### Computed change in volume per atom and maximum gap near the Fermi level for point defects in crystals that contain zinc

Using VASP at the PBEsol level, I obtained the change in volume per atom and maximum gap near the Fermi level of 20 point defects in crystals that contain zinc, as listed below.

| crystal | crystal structure | defect | change in volume (%) | max. gap near the Fermi level (eV) |
|---|---|---|---|---|
| ZnO | wurtzite | Ag-doped, cell of 36 atoms | 1.424 | 0.40 |
| BaZnAsF | P4/nmm | 25% O | 2.227 | 0.50 |
| MgZn2O3 | Cmc2_1 | 5.56% N | 0.373 | 1.14 |
| Zn3Al2S6 | R3 | Cl-doped, cell of 33 atoms | 1.858 | 2.28 |
| MgZn3O4 | Pmc2_1 | 6.25% N | 0.408 | 0.95 |
| MgZn2CdS4 | Amm2 | In-doped, cell of 32 atoms | 1.779 | 1.50 |
| MgZnO2 | P3m1 | Ag-doped, +3% biaxial strain in the (0001) plane, cell of 36 atoms | -0.197 | 0.85 |
| ZnSiN2 | P3m1 | S-doped, +3.6% biaxial strain in the (0001) plane, cell of 36 atoms | 1.380 | 0.37 |
| MgZn3S4 | Pm | As-doped, cell of 32 atoms | 1.208 | 1.77 |
| NaZnAs | P4/nmm | 25% Te, +2.25% biaxial strain in the (001) plane | 2.855 | 0.56 |
| Li4Zn4As3P | P-43m | Cu-doped, cell of 24 atoms | -1.486 | 0.79 |
| ZnAlGaO4 | Imma | Li-doped, cell of 28 atoms | -0.507 | 3.44 |
| ZnCr2O4 | I4_1/amd | Cu-doped, cell of 28 atoms | -0.599 | 1.21 |
| Zn3CdTe2S2 | Cmm2 | 8.33% Ga, −2% biaxial strain in the (010) plane | 0.312 | 0.39 |
| ZnSnO3 | R-3 | 12.5% In | 2.363 | 1.18 |
| Cu2ZnSnS4 | I-4 | 25% Cl | 2.074 | 0.91 |
| Zn4TeSeS2 | Pmm2 | 25% Cl, −3% biaxial strain in the (010) plane | 4.200 | 0.41 |
| Zn4Cd2Te3Se3 | P3m1 | 16.7% Al | -0.074 | 0.29 |
| MgZnAl4O8 | F-43m | Sn-doped, cell of 28 atoms | 5.411 | 3.00 |
| Zn6TeSeS4 | P3m1 | Au-doped, cell of 36 atoms | 0.325 | 0.39 |

The change in volume per atom and the maximum gap near the Fermi level do not appear to be related in any clear way here.